### Properties of crystals of space group P2_1/m: Debye temperature, Young's modulus and volume per atom

In the following table, 15 crystals of space group P2_1/m are compared by their Debye temperature, Young's modulus and volume per atom, as calculated with PET-MAD-S 1.6 in UPET. Values of the mean atomic mass come from the chemical formula alone and are not outputs of the calculations.

<table>
<tr><th>crystal</th><th>elastic Debye temperature (K)</th><th>Young's modulus (GPa)</th><th>mean atomic mass (u)</th><th>volume per atom (Å³)</th></tr>
<tr><td>SiGeSnN4</td><td>509.3</td><td>173</td><td>39.4</td><td>13.00</td></tr>
<tr><td>TiSnO3</td><td>301.6</td><td>59</td><td>42.9</td><td>14.64</td></tr>
<tr><td>SrSeO3</td><td>333.6</td><td>75</td><td>42.9</td><td>15.32</td></tr>
<tr><td>Si5Sn</td><td>445.1</td><td>116</td><td>43.2</td><td>22.30</td></tr>
<tr><td>BaSrZn2N2F2</td><td>308.2</td><td>80</td><td>52.7</td><td>15.20</td></tr>
<tr><td>BaSeO3</td><td>292.0</td><td>67</td><td>52.9</td><td>17.45</td></tr>
<tr><td>PbSeO3</td><td>191.2</td><td>39</td><td>66.8</td><td>15.95</td></tr>
<tr><td>TiIrSi2</td><td>392.9</td><td>186</td><td>74.1</td><td>14.13</td></tr>
<tr><td>PdPtSi2</td><td>356.7</td><td>181</td><td>89.4</td><td>14.96</td></tr>
<tr><td>Ba2HI2F</td><td>186.3</td><td>39</td><td>91.4</td><td>29.10</td></tr>
<tr><td>PdPtSiGe</td><td>316.5</td><td>158</td><td>100.6</td><td>15.67</td></tr>
<tr><td>Sb2Te2S</td><td>154.9</td><td>30</td><td>106.2</td><td>32.05</td></tr>
<tr><td>PtIrSi2</td><td>374.8</td><td>244</td><td>110.9</td><td>14.74</td></tr>
<tr><td>Sb2Te2Se</td><td>154.0</td><td>32</td><td>115.5</td><td>32.47</td></tr>
<tr><td>Hf2SiSn</td><td>293.7</td><td>155</td><td>125.9</td><td>19.72</td></tr>
</table>

The highest Debye temperature belongs to SiGeSnN4 (509.3 K), the lowest to Sb2Te2Se (154.0 K). Crystals with a higher Young's modulus generally have a higher Debye temperature as well.

Against this tendency, the Debye temperature of PdPtSi2 is lower than that of Si5Sn, 356.7 K as opposed to 445.1 K, even though PdPtSi2 has the higher Young's modulus of the two (181 GPa as opposed to 116 GPa). The 7 crystals that contain silicon have a mean Debye temperature of 384.1 K, compared with 240.2 K for the rest.